Crystals of space group P-6m2: densities of states near the Fermi level

Below are densities of states near the Fermi level for 10 crystals of space group P-6m2. The values come from PBE calculations run in Quantum ESPRESSO. Geometries were taken from PBEsol relaxations done before these calculations. Unlike the other columns, the mean atomic mass needs no calculation. The formula fixes it.

```
crystal,mean atomic mass (u),DOS within 0.2 eV of the Fermi level (states/eV per atom)
BaLu2Hf,166.44,1.0
BaLu2Zr,144.62,1.2
BaLu2Ti,133.78,1.2
IrRu3,123.86,0.8
CoRu5,94.05,0.9
CuRu3,91.69,0.7
Ni4HgGe,84.67,0.7
TaNbCo6,78.43,0.9
Fe3Ni3Sn2,72.63,0.8
Nb2MoCN2,53.63,0.3
```

Crystals with a higher density of states near the Fermi level mostly have a higher mean atomic mass as well. The tendency does not always hold. For TaNbCo6, the density of states near the Fermi level is higher than for IrRu3 (0.9 states/eV per atom against 0.8 states/eV per atom), and still its mean atomic mass is lower (78.43 u against 123.86 u). Of the crystals listed, 3 contain barium. For them the density of states near the Fermi level averages 1.1 states/eV per atom. The remaining crystals average 0.7 states/eV per atom.